Results for crystals of space group I4/mmm that contain platinum: transverse speed of sound and bulk modulus

The table below lists the transverse speed of sound and bulk modulus of 14 crystals of space group I4/mmm that contain platinum, which we calculate with EAM in LAMMPS 22 Jul 2025. The column for mean atomic mass comes from the formula alone and not from the calculations.

```
crystal	mean atomic mass (u)	transverse speed of sound (km/s)	bulk modulus (GPa)
Au3Pt5	195.8	1.55	143
FeCoNi4Pt6	126.7	1.86	217
Fe2NiPt	91.4	1.87	173
CuPt8	180.5	1.88	280
FeNi4Pt3	109.5	1.89	202
Fe2NiPt5	143.2	1.95	242
Pd5Pt3	139.7	2.00	256
Co2NiPt5	144.0	2.01	252
Fe2PdPt	103.3	2.05	195
Fe2PdPt5	149.2	2.07	270
Cu8Pt	78.2	2.25	130
Fe3Pd4Pt	98.5	2.26	184
Al4Pt	60.6	2.49	104
Co2Ni5Pt	75.8	2.56	195
```

Crystals with a higher bulk modulus tend to have a higher mean atomic mass as well, though the relation is not strict. Compared with Au3Pt5, FeCoNi4Pt6 has a higher bulk modulus, 217 GPa against 143 GPa, but a mean atomic mass that is lower, 126.7 u against 195.8 u. CuPt8 has the highest bulk modulus in the table, 280 GPa, and Al4Pt has the lowest, 104 GPa.